**Table of volume per atom and density for crystals of 5 elements**

12 crystals of 5 elements with their volume per atom and density, calculated with PET-MAD-S 1.6 in UPET. The mean atomic mass is not a calculated result. It follows from the formula. These calculations do not show whether all of these crystals can be made. Some exist only on paper.

\begin{tabular}{lrrr}
\hline
crystal & mean atomic mass (u) & volume per atom (Å³) & density (g/cm³) \\
\hline
ZrHfSiGeO8 (I-4m2) & 41.5 & 11.3 & 6.108 \\
Na8Tl2Br2ClF7 (Pm) & 46.0 & 18.0 & 4.259 \\
Zn2Cd2TeSeS2 (Pm) & 78.3 & 25.3 & 5.129 \\
BaSr2CdSiGe4 (Cm) & 82.6 & 26.0 & 5.279 \\
NaLi3AgBr2Cl3 (Imm2) & 41.8 & 20.7 & 3.356 \\
ZnCdHg3Te4Se (Cm) & 136.9 & 32.7 & 6.952 \\
YScAlInN4 (Cm) & 41.5 & 12.0 & 5.725 \\
Zn3Sn2PbAs3P3 (Pmm2) & 79.9 & 24.4 & 5.435 \\
Ge4Sn2Te4SeS (Pm) & 95.8 & 27.9 & 5.706 \\
Hf2Sn2TeSe2S5 (P1) & 86.7 & 25.2 & 5.703 \\
SrMgZrHfO6 (Pmm2) & 47.8 & 14.2 & 5.590 \\
Ge3Sb2Te3Se2S (Cm) & 94.0 & 29.1 & 5.367 \\
\hline
\end{tabular}

The largest volume per atom belongs to ZnCdHg3Te4Se at 32.7 Å³, the smallest volume per atom to ZrHfSiGeO8 at 11.3 Å³. Mean atomic mass and volume per atom tend to rise together in this table. For SrMgZrHfO6 the mean atomic mass is higher than for NaLi3AgBr2Cl3 (47.8 u, 41.8 u), but the volume per atom is smaller (14.2 Å³, 20.7 Å³).